**Computed maximum gap near the Fermi level, distance to the site's neighbours, change in volume per atom and maximum atomic spin moment for point defects in crystals that contain oxygen**

All values in the table were calculated with PBEsol in VASP and give the maximum gap near the Fermi level, distance to the site's neighbours, change in volume per atom and maximum atomic spin moment of 12 point defects in crystals that contain oxygen.

```
crystal    crystal structure                                             defect  max. gap near the Fermi level (eV)  mean distance to neighbours (Å)  change in volume (%)  max. spin moment of an atom (μB)
Ca3MnO4                 C2/m  16.7% Sc, +0.5% biaxial strain in the (010) plane                                0.51                           2.2042                  -1.9                              4.24
TaNbO5                  Pmm2                                             2.5% N                                0.61                           1.9914                   0.3                              0.50
MnN2O6                  Pa-3                         Ag-doped, cell of 36 atoms                                1.14                           2.4140                   1.4                              4.27
ZnGeO3                   R-3                         Cu-doped, cell of 40 atoms                                1.20                           2.0154                  -0.2                              0.62
In2Si2O7                C2/m                                            4.76% N                                1.28                           1.6760                   0.6                              0.50
TiO2                  P6_222                          N-doped, cell of 27 atoms                                2.06                           1.8877                   0.8                              0.52
LiTaGeO5                C2/c                         Bi-doped, cell of 32 atoms                                2.40                           2.1019                   3.0                              0.19
HfTi3O8                   P2                         Nb-doped, cell of 24 atoms                                2.87                           2.0088                   1.7                              0.25
ZrO2                P4_2/nmc                         Bi-doped, cell of 24 atoms                                2.91                           2.2044                   3.1                              0.18
Li2TaSbO6                 R3                         Hf-doped, cell of 40 atoms                                3.04                           2.0558                   1.1                              0.07
HfSiO4                 F-43m                         Al-doped, cell of 24 atoms                                4.78                           1.7475                  -4.3                              0.12
SiO2                  P3_221                                            11.1% B                                5.49                           1.4652                  -3.7                              0.20
```

Crystals with a larger maximum gap near the Fermi level tend to have a smaller maximum atomic spin moment. Cu-doped ZnGeO3 runs against this tendency: its maximum gap near the Fermi level is larger than that of TaNbO5 with 2.5% N (1.20 eV vs. 0.61 eV), but its maximum atomic spin moment is larger (0.62 μB vs. 0.50 μB). The 3 crystals that contain silicon have a mean maximum gap near the Fermi level of 3.85 eV, the others one of 1.86 eV. SiO2 with 11.1% B has the largest maximum gap near the Fermi level in the table (5.49 eV), and Ca3MnO4 with 16.7% Sc has the smallest maximum gap near the Fermi level (0.51 eV).